**The elastic constant C44 and density of crystals of space group P-3m1 that contain bismuth**

Calculations with MACE-MPA-0, run in MACE 0.3.16, supply the elastic constant C44 and density of the 10 crystals of space group P-3m1 that contain bismuth in the table.

```
crystal    C44 (GPa)  density (g/cm³)
GaAg2BiO4       15.0            7.480
GaCu2BiO4       18.3            6.857
GaAu2BiO4       22.9            9.859
BaMg2Bi2        23.6            5.789
NiAuBi2         34.5           12.116
ZnNiBi2         35.6           10.023
NiPdBi2         42.1           11.297
NiRuBi2         57.9           11.890
LaSc2BiO6       68.4            5.885
LaGa2BiO6       88.7            6.820
```

Of all entries, NiAuBi2 shows the highest density (12.116 g/cm³), while BaMg2Bi2 shows the lowest (5.789 g/cm³). The elastic constant C44 varies from crystal to crystal without any evident link to the density.